Point defects in crystals that contain tin compared by maximum gap near the Fermi level and distance to the site's neighbours

Using GPAW 26.7.0 with PBE, we calculated the maximum gap near the Fermi level and distance to the site's neighbours of 10 point defects in crystals that contain tin. Here are the numbers.

```
crystal    crystal structure                             defect  max. gap near the Fermi level (eV)  mean distance to neighbours (Å)
TiSn2S6                    –  Sb-doped, sheet, cell of 27 atoms                               0.313                             2.58
Ge5SnN8                 R-3m          S-doped, cell of 28 atoms                               0.669                             2.35
Si5GeSnC5                 R3          P-doped, cell of 24 atoms                               0.904                             1.80
Si5SnC6                 P3m1          N-doped, cell of 36 atoms                               0.396                             1.95
Si7SnC8                   Cm                           7.14% Bi                               1.271                             2.21
Sn3SeS5                    –                       20% I, sheet                               1.228                             3.12
HfGeSn2O8               Immm         Al-doped, cell of 24 atoms                               1.580                             1.98
Cu2ZnSnS4                I-4         Al-doped, cell of 32 atoms                               0.563                             2.30
GeSnC2                  P3m1                             25% Sb                               0.554                             2.16
SiSnC2                  P3m1         In-doped, cell of 36 atoms                               1.028                             2.18
```

The distance to the site's neighbours and the maximum gap near the Fermi level appear unrelated in this table, at least in any clear way. The distance to the site's neighbours barely differs between N-doped Si5SnC6 (1.95 Å) and Al-doped HfGeSn2O8 (1.98 Å), yet the maximum gap near the Fermi level is 0.396 eV for the first and 1.580 eV for the second. The maximum gap near the Fermi level is largest for Al-doped HfGeSn2O8 (1.580 eV) and smallest for Sb-doped TiSn2S6 (0.313 eV).